Values for band gaps of 9 crystals of three elements come from HSE06@PBE calculations run in GPAW. The crystal structures used here were relaxed with rev-vdW-DF2 first. Only the mean atomic mass is not a calculated value. It follows from the formula.

| crystal | structure | mean atomic mass (u) | band gap (eV) |
|---|---|---|---|
| W3MoSe8 | P-6m2 | 107 | 1.343 |
| MgPbSe2 | P3m1 | 97 | 1.310 |
| Au2TeO3 | Pma2 | 95 | 1.527 |
| W2SeS3 | P3m1 | 90 | 1.379 |
| CdGe2Br6 | P-3m1 | 82 | 3.021 |
| Sb2TeO2 | R3m | 81 | 0.647 |
| ZnSn7O8 | Cm | 64 | 1.177 |
| GeSnO2 | Pmm2 | 56 | 1.195 |
| InB7N8 | Cmm2 | 19 | 3.884 |

There is no clear relation between the mean atomic mass and the band gap in this table.